## Worked example: lattice parameter a, minimum direct gap and effective hole mass of crystals of space group C2 that contain sulfur

Here we look at 6 crystals of space group C2 that contain sulfur. Their lattice parameter a, minimum direct gap and effective hole mass, given in the table, come from calculations with WC carried out in GPAW.

```
crystal	a (Å)	minimum direct gap (eV)	hole mass (mₑ)
GaPSe2S2	7.93	1.78	0.602
ScPSe2S2	7.99	0.82	1.086
AlPSe2S2	8.01	1.57	0.745
ZnAlInTe2S2	8.05	0.94	0.290
AlInHgTe2S2	8.29	0.75	0.237
CaAlInTe2S2	9.18	2.25	0.437
```

There is a general tendency for the lattice parameter a to be smaller in crystals whose effective hole mass is larger, even if not every pair follows it. One exception is ScPSe2S2 compared with GaPSe2S2. Its effective hole mass of 1.086 mₑ exceeds the 0.602 mₑ of GaPSe2S2, while its lattice parameter a of 7.99 Å is larger than the 7.93 Å of GaPSe2S2. Of all the crystals in the table, CaAlInTe2S2 has the largest lattice parameter a, 9.18 Å, and GaPSe2S2 the smallest, 7.93 Å.